For this part of the report we calculated the gap between filled and empty levels and substitution energy of 10 phosphorus-doped crystals that contain nitrogen using PBEsol in VASP, and the results are collected in the table.

```
crystal,crystal structure,defect,gap between filled and empty levels (eV),substitution energy (eV)
GaAlN2,Cm,"P-doped, cell of 24 atoms",1.6,3.1
NiCN2,Cmcm,"P-doped, cell of 32 atoms",0.0,1.4
GaN,wurtzite,"P-doped, cell of 36 atoms",1.5,2.3
TaNO,P2_1/c,"P-doped, cell of 48 atoms",1.1,4.6
BN,wurtzite,"P-doped, cell of 48 atoms",4.3,6.7
Ga3AlN4,P3m1,"P-doped, cell of 32 atoms",1.2,3.2
Ga2InN3,R3,"P-doped, cell of 24 atoms",0.8,0.9
Hf2SN2,P6_3/mmc,"P-doped, cell of 30 atoms",0.0,2.6
BC2N,P222_1,"P-doped, −0.8% biaxial strain in the (010) plane, cell of 32 atoms",1.3,4.2
ScAl5N6,C2/m,"P-doped, cell of 36 atoms",2.1,5.4
```

The substitution energy ranges from 0.9 eV for P-doped Ga2InN3 up to 6.7 eV for P-doped BN. In general, the gap between filled and empty levels and the substitution energy go up together, although not in every case. P-doped GaAlN2 and P-doped TaNO depart from this pattern. The gap between filled and empty levels is larger for P-doped GaAlN2 (1.6 eV) than for P-doped TaNO (1.1 eV), yet the substitution energy of P-doped GaAlN2, at 3.1 eV, is lower than the 4.6 eV found for P-doped TaNO. Likewise, for P-doped GaN and P-doped Ga3AlN4 the gap between filled and empty levels is larger for P-doped GaN (1.5 eV against 1.2 eV), but the substitution energy does not go along with it: 2.3 eV for P-doped GaN is lower than 3.2 eV for P-doped Ga3AlN4.

Every defect is neutral, and the energies count atoms as coming from or going to the pure elements.